Calculated mean nearest-neighbour distance, density of states near the Fermi level and density for crystals of space group Fmmm

The table below lists the mean nearest-neighbour distance, density of states near the Fermi level and density of 7 crystals of space group Fmmm. All values were calculated with r2SCAN in VASP 6.6.1.

| crystal | mean nearest-neighbour distance (Å) | DOS within 0.2 eV of the Fermi level (states/eV per atom) | density (g/cm³) |
|---|---|---|---|
| Pt6Si2Ge | 2.48 | 0.25 | 15.124 |
| TaMo2 | 2.72 | 0.49 | 12.589 |
| Nb2Ag | 2.78 | 0.65 | 9.234 |
| Hg2TeS | 2.77 | 0.46 | 8.795 |
| Zn | 2.58 | 0.22 | 7.317 |
| GeSn | 2.70 | 0.34 | 6.801 |
| ScNbSi | 2.69 | 0.47 | 5.209 |

The mean nearest-neighbour distance and the density of states near the Fermi level tend to go together here. In most cases, a crystal whose mean nearest-neighbour distance is larger also has a density of states near the Fermi level that is higher, although there can be exceptions. Hg2TeS does not follow this pattern. Its mean nearest-neighbour distance of 2.77 Å is larger than the 2.72 Å of TaMo2, yet its density of states near the Fermi level, 0.46 states/eV per atom, is lower than that of TaMo2 (0.49 states/eV per atom).

Among these crystals, the mean nearest-neighbour distance is largest for Nb2Ag, where it reaches 2.78 Å. It is smallest for Pt6Si2Ge, at 2.48 Å. It is instructive to compare Nb2Ag with Hg2TeS. Their mean nearest-neighbour distance is almost the same (2.78 Å and 2.77 Å), yet the density of states near the Fermi level is 0.65 states/eV per atom for Nb2Ag and 0.46 states/eV per atom for Hg2TeS.